For 17 crystals with the wurtzite structure, the table reports density and lattice parameter c. All entries come from MACE-MPA-0 calculations run in MACE 0.3.16.

```
crystal	density (g/cm³)	c (Å)
LiCl	1.634	6.3477
MnS	3.137	6.4732
TiS	3.488	7.3275
InP	4.538	6.9248
CuBr	5.003	6.7024
InAs	5.298	7.1799
InSb	5.442	7.6136
CuSe	5.570	6.5562
AgTe	6.029	7.6939
BiP	6.355	6.0419
InN	6.615	5.7879
CuH	6.735	4.6635
InBi	6.841	7.8979
HgTe	7.348	7.7465
MoN	7.596	6.3528
AgH	7.882	5.2419
HgO	9.638	6.0183
```

Among all entries, InBi shows the largest lattice parameter c (7.8979 Å) and CuH the smallest (4.6635 Å). In this set, knowing the density of a crystal says little about its lattice parameter c. Similar density need not mean similar lattice parameter c: CuH (6.735 g/cm³, 4.6635 Å) and InBi (6.841 g/cm³, 7.8979 Å) show this. Along the series InN 5.7879 Å, InP 6.9248 Å, InAs 7.1799 Å, InSb 7.6136 Å, InBi 7.8979 Å, only one element changes, moving down its group, and the lattice parameter c rises at each step.